This page collects calculated values of maximum shift of a host atom, outward shift of the neighbours and maximum gap near the Fermi level for 11 point defects in crystals that contain tantalum. All calculations were carried out in Quantum ESPRESSO with PBEsol.

| crystal | crystal structure | defect | max. shift of a host atom (Å) | mean outward shift of neighbours (Å) | max. gap near the Fermi level (eV) |
|---|---|---|---|---|---|
| Y2TaNbO8 | P2 | Y vacancy (site 1 of 2), cell of 23 atoms | 0.319 | 0.2 | 2.8 |
| Ta2O5 | Pbam | O vacancy (site 1 of 3), cell of 27 atoms | 0.250 | 0.0 | 2.6 |
| NaLiTaNbO6 | C2 | O vacancy (site 2 of 3), cell of 29 atoms | 0.196 | 0.0 | 2.7 |
| YTaO4 | P2/c | O vacancy (3-fold site), cell of 23 atoms | 0.188 | -0.1 | 2.8 |
| ScTaPb2O6 | Amm2 | O vacancy (next to 2 Sc), cell of 29 atoms | 0.165 | 0.1 | 1.6 |
| TaSbO5 | Pm | Sb-on-Ta antisite, cell of 28 atoms | 0.128 | 0.0 | 1.0 |
| Ta3NbO10 | P1 | O vacancy (site 8 of 10), cell of 27 atoms | 0.122 | 0.0 | 2.1 |
| Rb2KTaO8 | I-42m | Rb vacancy, cell of 23 atoms | 0.100 | 0.0 | 3.3 |
| K2TaNbO6 | P4/mmm | K vacancy, cell of 29 atoms | 0.086 | 0.0 | 1.6 |
| KTaO3 | cubic perovskite | K vacancy, cell of 34 atoms | 0.030 | 0.0 | 2.2 |
| TaNbO5 | Pmc2_1 | Ta-on-Nb antisite, cell of 28 atoms | 0.019 | 0.0 | 2.8 |

The maximum gap near the Fermi level is largest for the Rb vacancy in Rb2KTaO8 and smallest for the Sb-on-Ta antisite in TaSbO5, with values of 3.3 eV and 1.0 eV respectively. Within this table, knowing the maximum gap near the Fermi level of a crystal gives little indication of its outward shift of the neighbours.